## Maximum zone-centre phonon frequency without LO shift, bulk modulus and elastic constant C33 in crystals of space group I4mm

The table lists maximum zone-centre phonon frequency without LO shift, bulk modulus and elastic constant C33 for 9 crystals of space group I4mm. All values were calculated with PET-MAD-S 1.6 in UPET 0.3.1.

```
crystal     max. phonon at Γ, no LO shift (cm⁻¹)  bulk modulus (GPa)  C33 (GPa)
AlGaInSb3                                  266.9               53.38      82.33
AlGaInAs3                                  303.8               70.55     107.40
AlGaInP3                                   387.2               81.41     129.05
Cu2AgAuSn2                                 177.7               84.64     154.21
VSiGe                                      332.2              156.06     347.57
MoSiGe                                     343.4              176.13     407.04
AlGaInN3                                   698.3              192.00     222.08
Zr2Nb3C2N3                                 603.9              235.79     491.39
Ti2VC2N                                    654.9              249.62     525.60
```

Bulk modulus and elastic constant C33 tend to move together. Where the bulk modulus is higher, the elastic constant C33 is mostly higher. One exception is AlGaInN3 compared with VSiGe. The bulk modulus of AlGaInN3 is higher (192.00 GPa against 156.06 GPa). Its elastic constant C33, 222.08 GPa, is still lower than the 347.57 GPa of VSiGe. At the top of the range is Ti2VC2N, with the highest elastic constant C33: 525.60 GPa. At the bottom is AlGaInSb3, with 82.33 GPa. The 4 crystals that contain indium have a mean elastic constant C33 of 135.22 GPa. The others average 385.16 GPa.